Computed minimum direct gaps for crystals that contain yttrium

The table lists the minimum direct gaps of 19 crystals that contain yttrium, which we calculate with HSE06@PBE in GPAW 26.7.0. The calculations start from structures relaxed with PBEsol. Only the mean atomic mass derives from the formula itself, not from the calculations.

| crystal | structure | minimum direct gap (eV) | mean atomic mass (u) |
|---|---|---|---|
| KYMgN2 | P-4m2 | 2.613 | 36 |
| YAlO3 | I4/mcm | 5.570 | 33 |
| YAl2Ga2InN6 | Cm | 2.851 | 40 |
| Y2GaBN4 | P3m1 | 2.147 | 39 |
| LaYS3 | P3m1 | 3.155 | 65 |
| KYHg2Cl8 | Cm | 3.571 | 68 |
| YH3O3 | P6_3 | 5.952 | 20 |
| Y3AlIn4N8 | C222 | 1.785 | 54 |
| LaYAl2O6 | Imm2 | 6.087 | 38 |
| Y2TeO6 | R-3 | 4.999 | 45 |
| Y2AlGaN4 | Cm | 2.501 | 41 |
| YAl2InN4 | P2/m | 2.628 | 39 |
| KY2AgO4 | C2/m | 4.158 | 49 |
| YNbO4 | P2_1 | 4.892 | 41 |
| YGa2N3 | I-4m2 | 2.845 | 45 |
| YNbO4 | P2/c | 5.774 | 41 |
| NaYS2 | R-3m | 4.235 | 44 |
| YAlS3 | Imma | 2.192 | 42 |
| YAlB2N4 | P3m1 | 2.507 | 24 |

No consistent trend links the mean atomic mass to the minimum direct gap among the crystals listed. Separating the 7 crystals that contain oxygen from the rest gives mean values of minimum direct gap of 5.347 eV and 2.752 eV, respectively.